Using VASP 6.6.1, we computed the density and volume per atom of 7 crystals that contain mercury at the PBE level. The results are listed in the table. Unlike the other columns, the mean atomic mass does not result from the calculations and is obtained from the formula alone.

```
crystal,structure,density (g/cm³),volume per atom (Å³),mean atomic mass (u)
BeHg2Si3,P6/mmm,7.3,18.67,82.41
Pr4Hg,R-3m,5.5,45.87,152.85
Li2Hg,I4/mcm,5.8,20.34,71.49
Hg2Pd,Pnnm,10.5,26.70,169.20
Hg2O,P4/mmm,8.6,26.79,139.06
HgGe3,Cu3Au type,8.2,21.08,104.62
Cd5HgS6,P3m1,5.0,26.33,79.58
```

The volume per atom and the mean atomic mass are positively correlated: where the volume per atom is larger, the mean atomic mass is usually higher too. For Pr4Hg and Hg2Pd the trend is reversed: Pr4Hg has the larger volume per atom of the two (45.87 Å³ against 26.70 Å³), while its mean atomic mass is lower (152.85 u against 169.20 u). Of all entries, the volume per atom is largest for Pr4Hg, at 45.87 Å³, and smallest for BeHg2Si3, at 18.67 Å³.